### Crystals that contain carbon, product of resistivity and mean free path and c-axis Drude plasma energy

Here are calculated product of resistivity and mean free path and c-axis Drude plasma energy for 14 crystals that contain carbon. The calculations were done with PBEsol in VASP. The mean atomic mass is not a calculated result. It follows from the formula.

```
crystal,mean atomic mass (u),resistivity × mean free path (×10⁻¹⁶ Ω m²),c-axis Drude plasma energy (eV)
HfTiC2 (P4/mmm),62.59,25.3,3.6
NbVC2 (P-6m2),41.97,8.2,6.7
TiVMoC2 (R3m),43.76,13.6,4.2
TaRuCN (P3m1),77.01,11.5,7.1
La2CF (R-3m),77.21,16.1,4.0
Ti2VCN2 (P3m1),31.12,9.0,5.1
Hf2TiCN2 (P-3m1),74.15,9.7,5.6
TiTa2CN2 (P-6m2),74.97,10.2,3.1
Ni2C (I4/mcm),43.13,21.8,2.0
V2C (CdI2 type),37.96,23.4,2.6
NbCrMo2C2 (P3m1),60.14,10.7,4.4
TaNbMoC2 (R3m),78.77,8.7,6.4
TiMoC (I4_1md),51.94,13.7,2.4
HfTiCO (R3m),63.59,10.8,3.5
```

C-axis Drude plasma energy ranges from 2.0 eV for Ni2C up to 7.1 eV for TaRuCN. Sorting by product of resistivity and mean free path puts the crystals roughly, but not exactly, in order of falling c-axis Drude plasma energy. One case against the trend: for HfTiC2 the product of resistivity and mean free path is 25.3 ×10⁻¹⁶ Ω m² and the c-axis Drude plasma energy is 3.6 eV, for TiMoC the product of resistivity and mean free path is 13.7 ×10⁻¹⁶ Ω m² and the c-axis Drude plasma energy is 2.4 eV. The larger product of resistivity and mean free path here comes with the higher c-axis Drude plasma energy. Averaged over the 3 crystals that contain niobium, the c-axis Drude plasma energy is 5.8 eV, against 3.9 eV for the rest.